The table lists the effective electron mass and formation energy of 13 crystals that contain bromine. All values were calculated with AM05 in SIESTA.

| crystal | structure | electron mass (mₑ) | formation energy (eV/atom) |
|---|---|---|---|
| Sr4IBr7 | Cm | 0.33 | -2.2335 |
| RbCaIBr2 | Pmma | 0.34 | -2.0907 |
| Cs4IBr3 | Im-3m | 0.32 | -1.9977 |
| KBaI2Br | P4/mmm | 0.38 | -1.8783 |
| KLaBrN | R3m | 0.44 | -1.4650 |
| Mg4IBr7 | Cm | 0.28 | -1.4610 |
| CsSnBr2Cl | Pmmm | 0.94 | -1.4384 |
| Cs3TlPb4Br12 | Pm | 0.61 | -1.3641 |
| CsTlPb2Br6 | Pmn2_1 | 0.57 | -1.2406 |
| CsTl3Pb4Br12 | Pm | 0.46 | -1.1192 |
| CsCu2Br3 | Cmcm | 0.34 | -0.8713 |
| CuAg3Br4 | P-43m | 0.20 | -0.3036 |
| Cu3AgBr4 | P-43m | 0.18 | -0.2345 |

The effective electron mass is largest for CsSnBr2Cl (0.94 mₑ) and smallest for Cu3AgBr4 (0.18 mₑ). In this table, the effective electron mass does not follow the formation energy in any clear way. KLaBrN and CsSnBr2Cl have nearly the same formation energy, -1.4650 eV/atom and -1.4384 eV/atom. Their effective electron mass differs clearly: 0.44 mₑ against 0.94 mₑ. The mean effective electron mass is 0.54 mₑ for the crystals that contain caesium. There are 6 of them. The mean for all other crystals is 0.31 mₑ.